### Calculated bulk modulus, entropy at 298 K and volume per atom of crystals that contain silicon

The following table holds calculated values. It gives the bulk modulus, entropy at 298 K and volume per atom for 8 crystals that contain silicon. The calculations used PBEsol in VASP.

```
crystal               bulk modulus (GPa)  entropy at 298 K (J/(K·mol of atoms))  volume per atom (Å³)
Si7C (P-4m2)                       108.0                                     18                 17.26
Si3C (P-3m1)                       110.2                                     19                 14.48
Si3Ge (Fmm2)                        79.8                                     23                 21.81
SiGe (Pmma)                         81.5                                     26                 21.28
OsSi (CsCl type)                   316.9                                     26                 12.68
Pd2Si (antifluorite)               182.1                                     30                 15.09
PtSi (Pnma)                        196.8                                     31                 14.89
Si3Sn5 (P-43m)                      55.2                                     35                 28.79
```

Where the bulk modulus is higher, the volume per atom is usually smaller. Compare Pd2Si with Si3C. The bulk modulus is higher for Pd2Si (182.1 GPa against 110.2 GPa). The volume per atom is larger for Pd2Si (15.09 Å³ against 14.48 Å³). This runs against the tendency. No crystal in the table has a bulk modulus above that of OsSi, which is 316.9 GPa. None has a bulk modulus below that of Si3Sn5, which is 55.2 GPa.